## Calculation results for films with (110) faces that contain fluorine, ionisation energy, band gap and electron affinity

Calculations with PBEsol in Quantum ESPRESSO 7.5 gave the ionisation energy, band gap and electron affinity of 11 films with (110) faces that contain fluorine. These values are collected in the table.

```
crystal           crystal structure                     film  ionisation energy (eV)  band gap (eV)  electron affinity (eV)
SrF2(110)                  fluorite                   16.3 Å                    6.52          5.609                   0.910
Li3Al3H2F10(110)                  –    9 Å, H at the surface                    7.54          5.532                   2.006
NaTlGeF6(110)                 F-43m                    8.8 Å                    7.60          5.215                   2.390
CsKF2(110)                   P4/mmm                   11.4 Å                    5.29          4.532                   0.762
Cs5Cl3F2(110)                     –   14 Å, F at the surface                    4.39          3.679                   0.715
CsBrF(110)                   I4/mmm                    9.1 Å                    5.70          2.625                   3.078
Cs2PdF6(110)                  Fm-3m                   12.6 Å                    7.11          2.042                   5.065
CsRbNiF6(110)                 F-43m                   12.3 Å                    7.48          1.520                   5.965
Cs2NiF6(110)                  Fm-3m                   12.5 Å                    7.38          1.484                   5.892
Mg3BrF5(110)                      –  10 Å, Br at the surface                    4.89          1.115                   3.776
LiVF4(110)                   I4_1/a                    6.9 Å                    4.68          0.726                   3.956
```

For CsRbNiF6(110), the electron affinity is 5.965 eV. No other crystal here reaches that. At the other end stands Cs5Cl3F2(110), with 0.715 eV. Where the band gap is larger, the electron affinity is mostly smaller. Li3Al3H2F10(110) and Cs5Cl3F2(110) break the tendency. With 5.532 eV, the band gap of Li3Al3H2F10(110) is larger than the 3.679 eV of Cs5Cl3F2(110). Its electron affinity, 2.006 eV, is larger than the 0.715 eV of Cs5Cl3F2(110).